## Computed band gaps of crystals that contain oxygen

VASP 6.6.1 calculations with AM05 give the band gaps of the 17 crystals that contain oxygen listed here. Before these calculations, each structure was relaxed with r2SCAN. The mean atomic mass is not a calculated result but follows from the formula.

\begin{tabular}{lrrr}
\hline
crystal & structure & mean atomic mass (u) & band gap (eV) \\
\hline
ZrO2 & P4\_2/nmc & 41.1 & 4.0 \\
La2MgSiO6 & R-3 & 42.6 & 3.9 \\
ZrSi2GeO8 & C2/m & 29.0 & 3.0 \\
La2ScAlO6 & P4/mmm & 44.6 & 2.9 \\
ScTaO4 & P2\_1/c & 48.3 & 2.6 \\
Nb2Pb4O9 & P-3m1 & 77.2 & 2.3 \\
ZrTi2Pb3O9 & Cmmm & 63.5 & 2.0 \\
BaO & rock salt & 76.7 & 2.0 \\
TaSbO5 & I4mm & 54.7 & 2.0 \\
KNaLi6Pb2O8 & P1 & 35.9 & 1.6 \\
GaInO3 & C2/m & 46.5 & 1.5 \\
TeSeO6 & R-3 & 37.8 & 1.2 \\
Ti2AlCuO6 & R3 & 28.2 & 1.1 \\
LiCu7O4 & C2/m & 43.0 & 0.9 \\
WMoO6 & Imma & 47.0 & 0.2 \\
Ti3WO8 & C2/m & 38.0 & 0.0 \\
AlRu2BiO6 & R3 & 53.4 & 0.0 \\
\hline
\end{tabular}

Averaged over the 3 crystals that contain zirconium, the band gap is 3.0 eV. The remaining crystals average 1.6 eV. Sorting by band gap reveals no consistent pattern in the mean atomic mass.

Whether every one of these crystals can be made is not shown by these calculations. Some exist only on paper.